Each row gives one of 8 films that contain hafnium, with the surface energy, mean nearest-neighbour distance, minimum direct gap and electron affinity calculated with r2SCAN in the unnamed code.

<table>
<tr><th>crystal</th><th>crystal structure</th><th>film</th><th>surface energy (J/m²)</th><th>mean nearest-neighbour distance (Å)</th><th>minimum direct gap (eV)</th><th>electron affinity (eV)</th></tr>
<tr><td>HfO2(001)</td><td>rutile</td><td>4.9 Å</td><td>2.515</td><td>1.99</td><td>3.068</td><td>1.9</td></tr>
<tr><td>HfTe2(001)</td><td>Fd-3m</td><td>11.3 Å</td><td>0.399</td><td>2.82</td><td>0.299</td><td>5.0</td></tr>
<tr><td>Sr2HfSiO6(110)</td><td>Fm-3m</td><td>8.2 Å</td><td>2.598</td><td>1.95</td><td>1.624</td><td>3.7</td></tr>
<tr><td>KLaHf2O6(100)</td><td>I-42m</td><td>5.7 Å</td><td>1.142</td><td>2.10</td><td>4.354</td><td>1.3</td></tr>
<tr><td>ZrHfC2(10-10)</td><td>R-3m</td><td>3.8 Å</td><td>2.899</td><td>2.16</td><td>0.641</td><td>3.1</td></tr>
<tr><td>Hf2CN4(10-11)</td><td>P-3m1</td><td>14.2 Å</td><td>1.044</td><td>1.71</td><td>3.140</td><td>2.8</td></tr>
<tr><td>HfSi4C5(100)</td><td>I-4</td><td>7.1 Å</td><td>3.710</td><td>1.85</td><td>0.230</td><td>5.1</td></tr>
<tr><td>Zr3HfO8(001)</td><td>Immm</td><td>6.9 Å</td><td>0.890</td><td>2.00</td><td>4.287</td><td>3.4</td></tr>
</table>

The electron affinity ranges from 1.3 eV for KLaHf2O6(100) to 5.1 eV for HfSi4C5(100). The minimum direct gap mostly falls as the electron affinity rises across the table. Zr3HfO8(001) has a larger electron affinity than HfO2(001) (3.4 eV against 1.9 eV). Its minimum direct gap, at 4.287 eV, is nevertheless larger than the 3.068 eV of HfO2(001). A mean electron affinity of 2.6 eV holds for the 4 crystals that contain oxygen, and one of 4.0 eV for the others.